Values of shear modulus and transverse speed of sound calculated for crystals that contain yttrium

The table lists the calculated shear modulus and transverse speed of sound of 10 crystals that contain yttrium. All values were obtained with SevenNet-l3i5 in SevenNet. Calculations of this kind do not show whether all of these crystals can be made, and some of them exist only on paper.

```
crystal                   shear modulus (GPa)  transverse speed of sound (km/s)
LuYAl2O6 (P2_1/c)                          62                             3.310
YNiSb (half-Heusler)                       35                             2.229
NaYZr2O6 (Pmm2)                            15                             1.875
YSc2In2N5 (P1)                             89                             3.787
Y2VGaO7 (Cm)                               37                             2.970
YGaPt2 (P6_3/mmc)                          29                             1.559
Y2GaN3 (P3m1)                              19                             1.966
YCr2B6 (Immm)                             128                             4.978
YAlO3 (cubic perovskite)                  123                             4.819
YGaO3 (R3c)                                61                             3.248
```

In general, a higher transverse speed of sound is accompanied by a higher shear modulus. This trend is not followed by NaYZr2O6 and YGaPt2. For NaYZr2O6, the transverse speed of sound is 1.875 km/s and the shear modulus is 15 GPa, while for YGaPt2 they are 1.559 km/s and 29 GPa. Thus the transverse speed of sound of NaYZr2O6 is higher, but its shear modulus is lower.

The highest transverse speed of sound in the table is found for YCr2B6, at 4.978 km/s, and the lowest for YGaPt2, at 1.559 km/s. The 4 crystals that contain gallium have a mean transverse speed of sound of 2.436 km/s, whereas the mean for the remaining crystals is 3.500 km/s.